Calculated mean nearest-neighbour distance and density of states near the Fermi level of films with (001) faces that contain niobium

Below are calculated values of mean nearest-neighbour distance and density of states near the Fermi level for 11 films with (001) faces that contain niobium. The calculations used PBEsol in Quantum ESPRESSO.

| crystal | crystal structure | film | mean nearest-neighbour distance (Å) | DOS within 0.2 eV of the Fermi level (states/eV per atom) |
|---|---|---|---|---|
| Nb3Cd2(001) | – | 8 Å, Cd at the surface | 2.8610 | 0.914 |
| NbAl2(001) | – | 12 Å, Nb at the surface | 2.8100 | 0.874 |
| Nb3Zn2(001) | – | 8 Å, Zn at the surface | 2.7799 | 1.006 |
| Nb(001) | bcc | 14.7 Å | 2.7781 | 1.162 |
| TaNb2(001) | – | 10 Å, Ta at the surface | 2.7563 | 0.885 |
| Nb2W(001) | Fmmm | 20.6 Å | 2.7468 | 0.891 |
| Nb2W4Mo3(001) | – | 14 Å, Nb at the surface | 2.7063 | 0.936 |
| Nb3W3Si8As4(001) | – | 12 Å, As at the surface | 2.6132 | 0.457 |
| ZrNbP(001) | Pnma | 16.5 Å | 2.5720 | 0.509 |
| Ta3Nb2C5(001) | – | 11 Å, Nb at the surface | 2.1726 | 0.335 |
| Ti3Nb2C5(001) | – | 11 Å, Nb at the surface | 2.0804 | 0.228 |

Crystals with a higher density of states near the Fermi level mostly have a larger mean nearest-neighbour distance as well. The tendency has exceptions. Nb2W4Mo3(001) and NbAl2(001) do not fit the tendency. The density of states near the Fermi level is 0.936 states/eV per atom for Nb2W4Mo3(001) and 0.874 states/eV per atom for NbAl2(001). The mean nearest-neighbour distance is 2.7063 Å for Nb2W4Mo3(001) and 2.8100 Å for NbAl2(001), so the mean nearest-neighbour distance of Nb2W4Mo3(001) is smaller. The mean nearest-neighbour distance is largest for Nb3Cd2(001), with 2.8610 Å. It is smallest for Ti3Nb2C5(001), with 2.0804 Å.